Calculated Debye temperature, estimated Vickers hardness and elastic constant C11 of crystals with the zinc-blende structure

Below are 7 crystals with the zinc-blende structure. For each one the Debye temperature, estimated Vickers hardness and elastic constant C11 were calculated with PET-OMAD-S+D3(BJ), using UPET 0.3.1.

| crystal | elastic Debye temperature (K) | estimated Vickers hardness (GPa) | C11 (GPa) |
|---|---|---|---|
| InSb | 192.0 | 3.10 | 55.0 |
| GaSb | 234.5 | 3.97 | 75.4 |
| AlSb | 286.2 | 4.57 | 83.2 |
| GaAs | 311.5 | 5.72 | 102.7 |
| GaP | 401.6 | 6.88 | 124.4 |
| AlN | 899.0 | 17.43 | 289.1 |
| BP | 975.0 | 20.66 | 308.2 |

Check the order. Every crystal has the same place in the ranking by Debye temperature as in the ranking by elastic constant C11.